Here are 14 crystals of three elements. Their volume per atom, Debye temperature and Poisson's ratio were calculated with PET-OMAD-S in UPET 0.3.1.

```
crystal            volume per atom (Å³)  elastic Debye temperature (K)  Poisson's ratio
Sc3TiRu4 (Im-3m)                   15.3                          364.1           0.3334
AlInAs2 (P-4m2)                    25.4                          277.7           0.2941
Zn2AsH (P4/mmm)                    13.8                          305.1           0.3409
MgNi3B (Pm-3m)                     11.1                          468.5           0.3247
LiCdSn (P6_3/mmc)                  21.8                          184.7           0.3743
ZrTi3Si4 (Pm)                      15.3                          590.8           0.2300
ZnSiP2 (I-42d)                     18.7                          487.6           0.2538
Ga2InP3 (I-4m2)                    21.8                          342.1           0.2839
ZrTiN2 (P-6m2)                     10.5                          697.0           0.2482
ZrSiN2 (P4/mmm)                    11.1                          566.8           0.3138
GaIn5P6 (P31m)                     24.5                          296.6           0.2942
Nb2MoB6 (R-3m)                      8.9                          784.8           0.2221
RuWSi2 (Heusler)                   13.2                          356.3           0.3721
SrHfPt2 (Amm2)                     21.5                          182.6           0.2903
```

- The Debye temperature and the volume per atom tend to move in opposite directions: higher Debye temperature, smaller volume per atom.
- ZrTi3Si4 and MgNi3B go against this: ZrTi3Si4 has the higher Debye temperature (590.8 K vs 468.5 K), yet its volume per atom is larger (15.3 Å³ vs 11.1 Å³).
- ZnSiP2 is likewise an exception. Compared with Zn2AsH, it has the higher Debye temperature (487.6 K against 305.1 K), while its volume per atom (18.7 Å³) is larger than that of Zn2AsH (13.8 Å³).